The table below lists the minimum optical phonon frequency and lattice parameter b of 13 crystals of space group Pm that contain germanium, all calculated with PET-OMat-S in UPET.

```
crystal        min. optical phonon at Γ (cm⁻¹)  b (Å)
Si4GeSn2C                                54.92   3.92
HfW3Si3Ge                                93.82   4.19
HfTiSiGe                                105.16   3.75
Si5Ge6Sn                                 46.41   4.02
Ni2Ru2Si3Ge                             117.24   3.04
Ti3MoSi3Ge                              126.10   3.66
HfTi3Si3Ge                              121.39   3.70
PdPt3Ge4                                 44.15   3.72
GaGeSnSb3Te8                             15.82   4.24
Zr3SiGe2N8                             -194.19   3.25
Pt5RuSi5Ge                               51.02   3.45
Mo2SiGe3                                103.25   3.44
Nb3Co3Si2GeSn                            85.75   3.58
```

The lattice parameter b does not follow the minimum optical phonon frequency in any obvious way in this set. The lattice parameter b is largest for GaGeSnSb3Te8 (4.24 Å) and smallest for Ni2Ru2Si3Ge (3.04 Å).

Before you use these phonon frequencies, keep in mind that any negative value stands for an imaginary frequency. Such a frequency shows that the structure given here is not stable.